The following table holds the ionisation energy and minimum direct gap of 9 films that contain gallium. All values come from calculations with LDA in VASP 6.6.1.

```
crystal            crystal structure                     film  ionisation energy (eV)  minimum direct gap (eV)
AlGa4As3P2(11-20)                R3m                    3.9 Å                   5.581                      1.8
Ga2InAs3(100)                   Imm2                    4.1 Å                   5.338                      1.6
AlGaPN(11-20)                   P3m1                    5.2 Å                   5.536                      1.5
GaAlAs2(11-20)                   R3m                    8.0 Å                   5.360                      1.4
AlGaInAs3(11-20)                   –   8 Å, As at the surface                   5.280                      1.3
GaIn2P3(100)                    Imm2                    8.0 Å                   5.413                      1.3
AlGaSbAs(11-20)                 P3m1                    6.2 Å                   5.266                      0.8
Sc3Ga2N5(100)                   C2/m                   13.9 Å                   5.031                      1.1
GaAs(10-10)                        –  10 Å, As at the surface                   5.092                      1.0
```

The ionisation energy and the minimum direct gap tend to move together: where the ionisation energy is higher, the minimum direct gap is usually larger too. A case that does not fit is the comparison of GaIn2P3(100) (ionisation energy 5.413 eV, minimum direct gap 1.3 eV) with Ga2InAs3(100) (ionisation energy 5.338 eV, minimum direct gap 1.6 eV), where the higher ionisation energy is accompanied by a smaller minimum direct gap. AlGaInAs3(11-20) and AlGaSbAs(11-20) have nearly the same ionisation energy (5.280 eV and 5.266 eV), but clearly different values of the minimum direct gap (1.3 eV and 0.8 eV).